Here are calculated values for 9 films that contain iron, covering work function, net spin moment per atom and surface energy, obtained with PBE using SIESTA 5.4.2.

| crystal | crystal structure | film | work function (eV) | net moment per atom (μB) | surface energy (J/m²) |
|---|---|---|---|---|---|
| FeSe(10-10) | wurtzite | 6.8 Å | 4.6 | 1.01 | -0.210 |
| NaFeO2(11-20) | R-3m | 6.1 Å | 1.8 | 0.75 | 0.745 |
| Fe3Pt(111) | Cu3Au type | 6.5 Å | 4.7 | 2.30 | 2.122 |
| Fe2CoPd(110) | P4/mmm | 3.9 Å | 4.4 | 2.05 | 2.190 |
| FeNi3(100) | Pmmn | 8.1 Å | 4.7 | 1.22 | 2.386 |
| FeNi(101) | P4/mmm | 12.4 Å | 4.6 | 1.69 | 2.497 |
| FeCo(110) | CsCl type | 10.0 Å | 4.6 | 2.27 | 2.542 |
| Fe2Co(001) | Fmmm | 12.1 Å | 4.5 | 2.38 | 2.770 |
| Fe5Ni(010) | Cmmm | 6.0 Å | 4.4 | 2.43 | 2.785 |

On the whole, a higher surface energy goes along with a larger net spin moment per atom in this set. This does not hold for FeNi(101) and Fe3Pt(111): the surface energy of FeNi(101) is higher (2.497 J/m² compared with 2.122 J/m²), but its net spin moment per atom is smaller, 1.69 μB against 2.30 μB. The net spin moment per atom is largest for Fe5Ni(010), at 2.43 μB, and smallest for NaFeO2(11-20), at 0.75 μB.